# Results for point defects in crystals that contain bismuth: distance to the site's neighbours and change in volume per atom

This table gathers calculated values of the distance to the site's neighbours and change in volume per atom for 9 point defects in crystals that contain bismuth. All of them come from PET-OMAD-S+D3(BJ) calculations run in UPET 0.3.1.

```json
[
  {"crystal": "BiSbTe2Se", "crystal structure": "R3m", "defect": "25% I, +1.5% biaxial strain in the (0001) plane", "mean distance to neighbours (Å)": 3.20, "change in volume (%)": 1.6},
  {"crystal": "BiSbTe3", "crystal structure": "R-3m", "defect": "I-doped, cell of 30 atoms", "mean distance to neighbours (Å)": 3.15, "change in volume (%)": 1.1},
  {"crystal": "YBiTe3", "crystal structure": "R3m", "defect": "4.76% I, +0.8% biaxial strain in the (0001) plane", "mean distance to neighbours (Å)": 3.31, "change in volume (%)": 0.5},
  {"crystal": "Hg3Bi2S2Cl8", "crystal structure": "C2/m", "defect": "25% Pb", "mean distance to neighbours (Å)": 2.88, "change in volume (%)": 0.1},
  {"crystal": "Bi4Se3", "crystal structure": "R-3m", "defect": "Pb-doped, cell of 28 atoms", "mean distance to neighbours (Å)": 3.00, "change in volume (%)": 0.0},
  {"crystal": "Bi2Sb2Te5Se", "crystal structure": "R3m", "defect": "25% Pb", "mean distance to neighbours (Å)": 3.13, "change in volume (%)": -0.4},
  {"crystal": "SrMg2Bi2", "crystal structure": "P-3m1", "defect": "25% Sn", "mean distance to neighbours (Å)": 2.87, "change in volume (%)": -0.4},
  {"crystal": "BiSe", "crystal structure": "P-3m1", "defect": "16.7% Sb", "mean distance to neighbours (Å)": 2.88, "change in volume (%)": -1.3},
  {"crystal": "BiSbTeSe2", "crystal structure": "P2/m", "defect": "25% P", "mean distance to neighbours (Å)": 2.70, "change in volume (%)": -4.4}
]
```

- The largest distance to the site's neighbours in this set belongs to YBiTe3 with 4.76% I (3.31 Å), and the smallest distance to the site's neighbours belongs to BiSbTeSe2 with 25% P (2.70 Å).
- In general, a larger distance to the site's neighbours goes along with a larger change in volume per atom in these crystals, with some exceptions.
- The comparison between Bi2Sb2Te5Se with 25% Pb and Hg3Bi2S2Cl8 with 25% Pb departs from this pattern, since Bi2Sb2Te5Se with 25% Pb has the larger distance to the site's neighbours, 3.13 Å against 2.88 Å, while its change in volume per atom is smaller, -0.4 % against 0.1 %.
- If the crystals that contain tellurium are taken separately, their 5 values of distance to the site's neighbours average 3.10 Å, whereas the others average 2.91 Å.